Calculated maximum atomic spin moment and density of states near the Fermi level for point defects in crystals that contain copper

For 6 point defects in crystals that contain copper we computed the maximum atomic spin moment and density of states near the Fermi level with r2SCAN+rVV10 in the unnamed code, and the results are collected in the table.

\begin{tabular}{lrrrr}
\hline
crystal & crystal structure & defect & max. spin moment of an atom (μB) & DOS within 0.4 eV of the Fermi level (states/eV per atom) \\
\hline
CuAu & P4/mmm & Co-doped, cell of 32 atoms & 2.12 & 0.30 \\
Cu2AgSn & P2\_1/m & 25\% Fe & 2.76 & 0.32 \\
Cu & fcc & 6.25\% V & 2.06 & 0.38 \\
CuRh2Si & Heusler & Ni-doped, cell of 32 atoms & 0.94 & 0.44 \\
Co3CuN & Pm-3m & B-doped, cell of 40 atoms & 1.66 & 0.53 \\
CoNiCu2 & Cm & Al-doped, cell of 24 atoms & 1.96 & 0.66 \\
\hline
\end{tabular}

Al-doped CoNiCu2 has the highest density of states near the Fermi level in the table, at 0.66 states/eV per atom, and Co-doped CuAu has the lowest density of states near the Fermi level, at 0.30 states/eV per atom. If you compare two crystals from the table, the one with the larger maximum atomic spin moment usually has the lower density of states near the Fermi level. Compare Al-doped CoNiCu2 with Ni-doped CuRh2Si. Although Al-doped CoNiCu2 has a larger maximum atomic spin moment (1.96 μB versus 0.94 μB), its density of states near the Fermi level is higher (0.66 states/eV per atom versus 0.44 states/eV per atom).